Calculated values of elastic constant C33, formation energy and longitudinal speed of sound for 11 crystals that contain silicon follow. Method: PBEsol. Program: VASP.

| crystal | structure | C33 (GPa) | formation energy (eV/atom) | longitudinal speed of sound (km/s) |
|---|---|---|---|---|
| Cu2HgSiS4 | I-42m | 104.5 | -0.440 | 4.84 |
| SiGe5 | I-4m2 | 121.9 | 0.007 | 5.39 |
| Ni2PtSi4 | R-3m | 388.4 | -0.566 | 6.04 |
| LiAlSi | P4/nmm | 82.2 | -0.152 | 6.23 |
| ScPdSi | P-62m | 202.8 | -1.039 | 6.24 |
| Ca6SiSnO2 | P4/mmm | 128.2 | -1.627 | 6.29 |
| TaSi2 | P6_222 | 488.3 | -0.580 | 6.61 |
| Mg3ZnSi2O8 | P-3m1 | 347.6 | -2.638 | 7.37 |
| ZrSiGe4N8 | R3m | 421.6 | -0.462 | 7.96 |
| HfSi4C5 | I-4 | 316.5 | -0.140 | 8.16 |
| VSi2 | P6_222 | 467.4 | -0.594 | 9.14 |

The elastic constant C33 ranges from 82.2 GPa for LiAlSi to 488.3 GPa for TaSi2. Longitudinal speed of sound and elastic constant C33 tend to rise together: a higher longitudinal speed of sound mostly means a higher elastic constant C33. Against this, Ca6SiSnO2 has a higher longitudinal speed of sound than Ni2PtSi4 (6.29 km/s against 6.04 km/s) but a lower elastic constant C33 (128.2 GPa against 388.4 GPa).